# Formation energy and density of states near the Fermi level for a set of crystals of three elements

Given below are formation energy and density of states near the Fermi level of 15 crystals of three elements, as calculated with PBEsol using VASP. The mean atomic mass is not a calculated result. It follows from the formula.

| crystal | formation energy (eV/atom) | mean atomic mass (u) | DOS within 0.2 eV of the Fermi level (states/eV per atom) |
|---|---|---|---|
| Al3InC3 (P-6m2) | 0.323 | 33 | 0.27 |
| AgPt2Ir (C2/m) | 0.185 | 173 | 1.36 |
| Cd3BiAs (Cmme) | 0.140 | 124 | 0.34 |
| Fe2Co5Pd3 (P3m1) | 0.116 | 73 | 1.18 |
| In2BiP (R3m) | 0.015 | 117 | 0.16 |
| MnCoTe2 (Pmma) | -0.062 | 92 | 0.86 |
| In3Au2Pd (P3m1) | -0.085 | 141 | 0.32 |
| AlInP2 (P4/mmm) | -0.122 | 51 | 0.51 |
| Ag3BiSe4 (C2/m) | -0.135 | 106 | 0.39 |
| Ga4In2Au3 (P-3m1) | -0.235 | 122 | 0.32 |
| CoRuB2 (I-4m2) | -0.311 | 45 | 0.51 |
| TiNb2C (P6_3/mmc) | -0.317 | 61 | 1.13 |
| ZrTa2C3 (Immm) | -0.784 | 82 | 0.29 |
| BaPbO3 (cubic perovskite) | -1.770 | 79 | 0.39 |
| Zr3TiN4 (Cmmm) | -1.922 | 47 | 0.39 |

Knowing the mean atomic mass of a crystal here says little about its density of states near the Fermi level. Of all entries, AgPt2Ir has the highest density of states near the Fermi level (1.36 states/eV per atom) and In2BiP the lowest (0.16 states/eV per atom).